The table below gives the lattice parameter a and density of states near the Fermi level of 9 crystals with the fluorite structure, all calculated with r2SCAN in GPAW.

\begin{tabular}{lrr}
\hline
crystal & a (Å) & DOS within 0.2 eV of the Fermi level (states/eV per atom) \\
\hline
ScH2 & 4.76 & 0.223 \\
YH2 & 5.19 & 0.215 \\
CoSi2 & 5.33 & 0.324 \\
FeCu2 & 5.56 & 0.732 \\
CuRu2 & 5.62 & 1.487 \\
LaH2 & 5.67 & 0.301 \\
ZnGa2 & 6.00 & 0.317 \\
TaAl2 & 6.24 & 0.951 \\
ZrBr2 & 6.73 & 2.220 \\
\hline
\end{tabular}

As a tendency, a larger lattice parameter a goes with a higher density of states near the Fermi level. Not every pair follows the tendency. LaH2 has a larger lattice parameter a than CoSi2 (5.67 Å against 5.33 Å), yet its density of states near the Fermi level of 0.301 states/eV per atom is lower than the 0.324 states/eV per atom of CoSi2.

ZnGa2 and FeCu2 do not fit the tendency either. With 6.00 Å, the lattice parameter a of ZnGa2 is larger than the 5.56 Å of FeCu2, but the density of states near the Fermi level of ZnGa2 is lower, at 0.317 states/eV per atom against 0.732 states/eV per atom. Close in lattice parameter a (5.62 Å for CuRu2, 5.67 Å for LaH2), the two differ clearly in density of states near the Fermi level: 1.487 states/eV per atom and 0.301 states/eV per atom. Along ScH2 0.223 states/eV per atom, YH2 0.215 states/eV per atom, LaH2 0.301 states/eV per atom, where only one element moves down a group, the density of states near the Fermi level does not change in one direction.